This table covers 20 crystals that contain barium and gives Young's modulus and elastic constant C12 for each. The values come from PBEsol calculations run in VASP.

| crystal | structure | Young's modulus (GPa) | C12 (GPa) |
|---|---|---|---|
| Ba2CdWO6 | Fm-3m | 150.2 | 89.6 |
| BaSnF6 | R-3m | 59.6 | 44.9 |
| Ba2CaMoO6 | Fm-3m | 170.3 | 63.2 |
| Ba2TaAlO6 | P4/mmm | 281.9 | 105.3 |
| BaAlSn | P-6m2 | 72.6 | 31.3 |
| Ba2SrCl6 | P-62m | 46.7 | 33.5 |
| BaLiF3 | cubic perovskite | 119.4 | 49.1 |
| BaGaGeH | P3m1 | 92.5 | 22.7 |
| BaRh2P2 | I4/mmm | 135.6 | 78.3 |
| BaNaP | P-62m | 59.0 | 20.5 |
| Ba4Sb2O | I4/mmm | 56.3 | 19.7 |
| Ba4GeBr4 | P-43m | 7.1 | 18.6 |
| BaSrH4 | P4/mmm | 52.3 | 17.2 |
| BaZrAl2O6 | P4/mmm | 324.8 | 164.3 |
| BaNb2PbO6 | Fm-3m | 177.5 | 111.8 |
| Ba2TaBiO6 | Fm-3m | 155.6 | 69.8 |
| BaCd2P2 | P-3m1 | 87.2 | 33.6 |
| BaCdPt | P-6m2 | 25.6 | 84.7 |
| Ba2NaClO6 | Fm-3m | 136.6 | 62.1 |
| BaNa3LuSe4 | P-43m | 20.2 | 27.2 |

The elastic constant C12 ranges from 17.2 GPa for BaSrH4 to 164.3 GPa for BaZrAl2O6. Where the Young's modulus is higher, the elastic constant C12 is mostly higher too. Exceptions exist. Take BaGaGeH: its Young's modulus, 92.5 GPa, is higher than that of BaCdPt, 25.6 GPa. Yet its elastic constant C12, 22.7 GPa, is lower than that of BaCdPt, 84.7 GPa.